Calculations with PET-MAD-S 1.6 in UPET 0.3.1 gave the density and minimum optical phonon frequency of 14 crystals of space group Pmm2 shown in the table.

| crystal | density (g/cm³) | min. optical phonon at Γ (cm⁻¹) |
|---|---|---|
| Ga4AsP3 | 4.4 | 80.7 |
| Si5Ge2Sn5 | 4.6 | 40.9 |
| Ti4V3MoN4 | 5.9 | 139.6 |
| Si2GeSn | 4.3 | 89.9 |
| HfTa2NbSi4 | 9.5 | -101.7 |
| ZrSi3Ge2C2 | 4.4 | 53.1 |
| Hg3SbP | 9.1 | -53.2 |
| W3MoO12 | 6.2 | -155.6 |
| Zr3Hf2Ti3Si8 | 6.1 | -95.7 |
| WTeO6 | 6.2 | -182.5 |
| ZrVSnC | 6.0 | -82.2 |
| CaMgAsI | 3.0 | 45.3 |
| GaInTe2H2 | 6.2 | -120.5 |
| GaBSbN | 5.1 | -45.3 |

The largest value of density belongs to HfTa2NbSi4 (9.5 g/cm³), the smallest to CaMgAsI (3.0 g/cm³). Crystals with a higher minimum optical phonon frequency tend to have a lower density. Ti4V3MoN4 departs from the tendency relative to CaMgAsI: minimum optical phonon frequency 139.6 cm⁻¹ against 45.3 cm⁻¹, density 5.9 g/cm³ against 3.0 g/cm³. Its density is thus higher although its minimum optical phonon frequency is higher. Imaginary phonon frequencies are stored as negative values. If a structure has at least one, it is not stable in the form listed. Some of these crystals exist only on paper. Calculations of this kind cannot show which of them can be made.